The table lists the band gap, effective hole mass, density and effective electron mass of 11 crystals of space group Pm-3m, calculated with PBEsol in Quantum ESPRESSO.

```
crystal,band gap (eV),hole mass (mₑ),density (g/cm³),electron mass (mₑ)
BaPb3Se4,0.454,0.1,7.4,0.12
Ca3ZnO4,1.173,1.0,4.1,0.20
K3TeF,2.472,0.7,3.1,0.26
Ca3AsI3,1.179,0.3,4.1,0.33
Ca4Te3Se,1.417,0.3,4.3,0.33
Sr4Te3S,1.651,0.3,4.7,0.34
Li4I3Br,4.086,0.8,4.2,0.34
K4I3Cl,4.068,1.0,3.0,0.35
Ca4S3O,2.117,0.7,2.8,0.41
Na4H3Cl,3.228,1.3,1.6,0.48
Li4Cl3F,5.734,1.5,2.2,0.50
```

Crystals with a higher density tend to have a smaller effective hole mass. One deviation is found for Ca3ZnO4 and Ca4S3O. The density is 4.1 g/cm³ for Ca3ZnO4 and 2.8 g/cm³ for Ca4S3O, while the effective hole mass is 1.0 mₑ and 0.7 mₑ, so the effective hole mass of Ca3ZnO4 is larger despite its higher density. The highest density in the table is found for BaPb3Se4 (7.4 g/cm³), the lowest for Na4H3Cl (1.6 g/cm³). Averaged over the 3 crystals that contain chlorine, the density is 2.3 g/cm³. For the other crystals the average is 4.3 g/cm³. Measured band gaps are usually larger than those calculated with PBEsol.